**Calculated densities for crystals that contain sulfur**

We ran BLYP+D4 calculations in GPAW for 7 crystals that contain sulfur. The table shows the resulting densities. The mean atomic mass follows directly from each formula.

| crystal | density (g/cm³) | mean atomic mass (u) |
|---|---|---|
| SnS2 (CdI2 type) | 4.5 | 60.9 |
| CdS (zinc blende) | 4.7 | 72.2 |
| MoS2 (P-3m1) | 5.1 | 53.4 |
| HfS2 (CdI2 type) | 6.0 | 80.9 |
| PbS (rock salt) | 6.9 | 119.6 |
| TaS2 (P6_3/mmc) | 7.1 | 81.7 |
| PtS2 (CdI2 type) | 8.1 | 86.4 |

Of all entries, PtS2 has the highest density, 8.1 g/cm³. SnS2 has the lowest one, 4.5 g/cm³. The mean atomic mass tends to follow the density. Higher values of one mostly come with higher values of the other.

MoS2 and SnS2 go against this tendency. MoS2 has the higher density (5.1 g/cm³ against 4.5 g/cm³), but its mean atomic mass is lower (53.4 u against 60.9 u). MoS2 has the lighter atoms of the two. It is still the denser one. The atoms of SnS2 each occupy 22.36 Å³, compared with 17.30 Å³ for MoS2. The extra room per atom is the whole reason SnS2 is less dense.